Overview of band gap and ionisation energy in films that contain gallium

The following 13 films that contain gallium were calculated with PBE+D3 in CP2K 2026.2. The table gives their band gap and ionisation energy. The calculations use geometries relaxed earlier with PBE.

```
crystal             crystal structure    film  band gap (eV)  ionisation energy (eV)
GaAs(10-10)                  wurtzite  14.1 Å            0.7                    4.89
LiGaAsI(11-20)                    R3m   6.2 Å            0.9                    5.02
GaInS3(010)                        Cm   7.7 Å            1.9                    6.31
Ga2AsP(11-20)                     R3m   6.0 Å            0.4                    5.25
Cs2GaAgF6(110)                  Fm-3m  12.7 Å            2.7                    6.40
Ga2O3(0001)                      R-3c   4.5 Å            2.2                    6.17
GaInAsP(010)                       Cm   8.2 Å            1.3                    5.25
GaInBi2(11-20)                   P3m1   7.0 Å            0.4                    4.48
GaInSbP(11-20)                    R3m   4.3 Å            1.6                    5.27
Al2Ga3As3P2(11-20)                R3m   6.0 Å            0.4                    5.36
Al2GaSb3(11-20)                  P3m1   8.8 Å            0.8                    4.75
Ga2In3P5(100)                   I-4m2   8.2 Å            1.3                    5.27
AlGa3Bi2As2(010)                   Cm  10.8 Å            0.4                    4.52
```

Across the table, Cs2GaAgF6(110) is at the top end of the ionisation energy range with 6.40 eV, and GaInBi2(11-20) is at the bottom end with 4.48 eV. Ranked by band gap, the crystals largely follow the same ranking in ionisation energy, but the match is not exact. LiGaAsI(11-20) is an exception to this: its band gap is larger than that of Al2Ga3As3P2(11-20) (0.9 eV against 0.4 eV), yet its ionisation energy is lower (5.02 eV against 5.36 eV). The 3 crystals that contain aluminium have a mean ionisation energy of 4.88 eV, against 5.43 eV for the others.